Calculated longitudinal speed of sound and elastic constant C12 for crystals of space group I4/mmm

The values in the table are computed ones: the longitudinal speed of sound and elastic constant C12 of 9 crystals of space group I4/mmm, from PBEsol runs in Quantum ESPRESSO.

```
crystal   longitudinal speed of sound (km/s)  C12 (GPa)
TlCu2S2                                  3.3       36.2
Al3Ag                                    5.1       65.4
CaFe2As2                                 5.5       71.9
BaRh2P2                                  4.9       78.3
LaCo2Si2                                 6.0       86.8
Mg2HgO3                                  5.4       96.9
ZrNi2Si2                                 6.8      113.7
Zr2N2O                                   7.0      131.4
ZrPd2Si2                                 5.8      139.6
```

Among these crystals, TlCu2S2 has the lowest elastic constant C12, 36.2 GPa, while ZrPd2Si2 has the highest elastic constant C12, 139.6 GPa. A higher elastic constant C12 is usually found in the crystals with a higher longitudinal speed of sound, although not in every case. An example that breaks the trend is ZrNi2Si2, which has a higher longitudinal speed of sound than ZrPd2Si2 (6.8 km/s and 5.8 km/s) but an elastic constant C12 that is lower (113.7 GPa and 139.6 GPa).